Listed here are band gaps for 7 crystals that contain antimony. They were obtained from calculations with CP2K 2026.2 at the LDA level. The calculations were performed on structures previously relaxed with rev-vdW-DF2. The mean atomic mass is not a calculated quantity. It follows directly from the chemical formula.

```
crystal	structure	mean atomic mass (u)	band gap (eV)
B3SbN4	P-6m2	26.3	0.00
MnSbO3	P4mm	44.9	0.00
Cd2Sb2O5	P-3m1	60.9	0.00
CdGeSb2Se5	P3m1	91.5	0.16
GeBi2Sb2Te7	P-3m1	135.6	0.22
GeSb2Te4	R3m	118.1	0.23
GeBi3SbTe7	P3m1	142.9	0.29
```

The mean band gap is 0.23 eV over the 4 crystals that contain germanium and 0.00 eV over all other entries. The band gap and the mean atomic mass broadly rise together: a larger band gap usually comes with a higher mean atomic mass. The tendency does not hold for GeSb2Te4 compared with GeBi2Sb2Te7. With a larger band gap (0.23 eV, against 0.22 eV for GeBi2Sb2Te7), GeSb2Te4 has a lower mean atomic mass, 118.1 u against 135.6 u.